We calculate the maximum atomic spin moments of 12 crystals that contain iron. We use LDA and run the calculations in GPAW 26.7.0. The table below shows the results. All structures are first relaxed with rev-vdW-DF2. Only then do we compute the values. The formula fixes the mean atomic mass. The calculations do not produce it.

| crystal | structure | max. spin moment of an atom (μB) | mean atomic mass (u) |
|---|---|---|---|
| FeBr2 | P-3m1 | 3.336 | 71.9 |
| FeI2 | P-3m1 | 3.243 | 103.2 |
| FeCl2 | C2/m | 3.320 | 42.2 |
| FeWSeS3 | P3m1 | 1.456 | 69.1 |
| CrFeBr3Cl3 | R3 | 3.611 | 56.7 |
| InFeTeSe | P3m1 | 2.227 | 94.3 |
| FeSe | rock salt | 2.578 | 67.4 |
| FeSe | zinc blende | 0.363 | 67.4 |
| FeBr3 | R-3 | 3.594 | 73.9 |
| FeCuI4 | Cm | 3.239 | 104.5 |
| Fe3Se2S | P4/nmm | 0.001 | 59.6 |
| FeTe | P4/nmm | 1.869 | 91.7 |

We find no clear link between the maximum atomic spin moment and the mean atomic mass in these crystals. Group the crystals. Those that contain selenium (5 of them) average 1.325 μB in maximum atomic spin moment. The remaining ones average 3.173 μB.